# The volume per atom, band gap and density of crystals that contain lithium

The table below lists the volume per atom, band gap and density of 10 crystals that contain lithium, calculated with PBEsol+U in VASP.

| crystal | structure | volume per atom (Å³) | band gap (eV) | density (g/cm³) |
|---|---|---|---|---|
| LiCoO2 | R-3m | 7.834 | 2.4 | 5.19 |
| LiCuO2 | C2/m | 8.973 | 0.8 | 4.74 |
| LiAg | CsCl type | 14.897 | 0.0 | 6.40 |
| LiZnAs | half-Heusler | 16.775 | 0.9 | 4.86 |
| LiCrAsCl | P3m1 | 17.930 | 0.0 | 3.92 |
| LiCrAsBr | P3m1 | 19.345 | 0.0 | 4.59 |
| Li2ZnSiSe2S2 | C2 | 20.172 | 2.2 | 3.39 |
| LiCl | wurtzite | 20.216 | 5.8 | 1.74 |
| LiCrAsI | P3m1 | 21.599 | 0.0 | 5.01 |
| LiGd | CsCl type | 25.208 | 0.0 | 5.41 |

No clear trend connects the band gap with the volume per atom among these crystals. In the series LiCrAsCl 17.930 Å³, LiCrAsBr 19.345 Å³, LiCrAsI 21.599 Å³, one element is replaced by the next heavier member of its group, and the volume per atom rises at each step. The largest volume per atom in the table belongs to LiGd (25.208 Å³), the smallest to LiCoO2 (7.834 Å³).

Whether each of these crystals can actually be made is not established by such calculations. Some are known only on paper.